Point defects in crystals that contain molybdenum compared by density of states near the Fermi level and substitution energy

Using GPAW 26.7.0 at the r2SCAN level, the density of states near the Fermi level and substitution energy were obtained for 8 point defects in crystals that contain molybdenum. They are listed below.

| crystal | crystal structure | defect | DOS within 0.4 eV of the Fermi level (states/eV per atom) | substitution energy (eV) |
|---|---|---|---|---|
| WMo2C3 | P-6m2 | Cr-doped, cell of 24 atoms | 0.212 | 1.0 |
| W2MoC3 | P-6m2 | B-doped, cell of 24 atoms | 0.218 | 0.8 |
| MoB2 | P6/mmm | S-doped, cell of 24 atoms | 0.283 | 2.8 |
| TaWMoP3 | P3m1 | Ti-doped, cell of 24 atoms | 0.395 | -0.6 |
| MoSiC2 | P3m1 | B-doped, cell of 32 atoms | 0.402 | 2.0 |
| GaMo3 | Pm-3n | Al-doped, cell of 32 atoms | 0.425 | -0.3 |
| MoC | P6_3/mmc | In-doped, cell of 32 atoms | 0.426 | 5.4 |
| MoSiAs | P4/nmm | Al-doped, cell of 24 atoms | 0.492 | -0.3 |

At 5.4 eV, the substitution energy of In-doped MoC is the highest in the table. That of Ti-doped TaWMoP3, -0.6 eV, is the lowest. In this table the substitution energy and the density of states near the Fermi level show no clear relation. The 4 crystals that contain carbon have a mean substitution energy of 2.3 eV. The others average 0.4 eV. The defects carry no charge, and the atoms added or removed are exchanged with the pure elements.